# Crystals of three elements and their calculated densities of states near the Fermi level

GPAW 26.7.0 calculations at the PBEsol level were carried out for 14 crystals of three elements, and the resulting densities of states near the Fermi level are tabulated below. The calculations were performed on structures previously relaxed at the PBE level. The column of mean atomic masses is taken from the formulas and does not stem from the calculations.

```
crystal           structure  mean atomic mass (u)  DOS within 0.2 eV of the Fermi level (states/eV per atom)
Al3NiCu                P3m1                 40.64                                                      0.203
RbNbF3     cubic perovskite                 47.07                                                      1.228
Ti2AlGa              P4/mmm                 48.11                                                      0.819
TiWO4                  Cmmm                 49.28                                                      0.616
TiSiGe                 C2/c                 49.53                                                      0.370
CsAgF3               I4/mcm                 59.55                                                      0.218
V3Al2Mo3               Pmm2                 61.83                                                      1.011
TiTaSi2              P2_1/m                 71.25                                                      0.530
TiCo6W               P4/mmm                 73.16                                                      0.989
Pd3IrSi4               P4mm                 77.98                                                      0.206
ZrHfSi2              Pmc2_1                 81.47                                                      0.252
Al5Co2Pt3              C2/m                 83.80                                                      0.430
GaInTe2                R-3m                109.94                                                      0.455
TiTaRe2                P2/m                150.31                                                      0.518
```

Of all entries, the density of states near the Fermi level is highest for RbNbF3 (1.228 states/eV per atom) and lowest for Al3NiCu (0.203 states/eV per atom). Within this set of crystals, the mean atomic mass shows no evident dependence on the density of states near the Fermi level. The mean density of states near the Fermi level amounts to 0.340 states/eV per atom among the 4 crystals that contain silicon and to 0.649 states/eV per atom among the rest.